Calculations with G0W0@PBE in VASP supplied the minimum direct gaps shown for the 11 crystals that contain oxygen in this table. Structural relaxation was done separately, with r2SCAN+D3(BJ), prior to the calculations reported here. No calculation lies behind the mean atomic mass, which is determined by the composition given in the formula.

| crystal | structure | minimum direct gap (eV) | mean atomic mass (u) |
|---|---|---|---|
| MgSn5O6 | Pm | 1.957 | 59 |
| MgSnO3 | P4mm | 2.781 | 38 |
| MgZrO3 | P4mm | 3.812 | 33 |
| MgGeO3 | P4mm | 4.781 | 29 |
| AgCNO | P2_1/m | 5.026 | 37 |
| MgTiO3 | P4mm | 5.065 | 24 |
| TeH2O3 | P1 | 5.519 | 30 |
| ScHO2 | R-3m | 6.819 | 19 |
| ScHO2 | Cmc2_1 | 6.826 | 19 |
| MgH2O2 | P-3m1 | 7.615 | 12 |
| H2O | P4_2nm | 9.069 | 6 |

Of the crystals in the table, H2O has the largest minimum direct gap, at 9.069 eV, and MgSn5O6 has the smallest, at 1.957 eV. There is a broad tendency for the minimum direct gap to move opposite to the mean atomic mass, so that a higher mean atomic mass mostly comes with a smaller minimum direct gap.

Compare AgCNO with MgZrO3. The former has the higher mean atomic mass, 37 u against 33 u, but its minimum direct gap is larger, 5.026 eV against 3.812 eV. A mean minimum direct gap of 7.170 eV is found for the 5 crystals that contain hydrogen, compared with 3.904 eV for all other entries.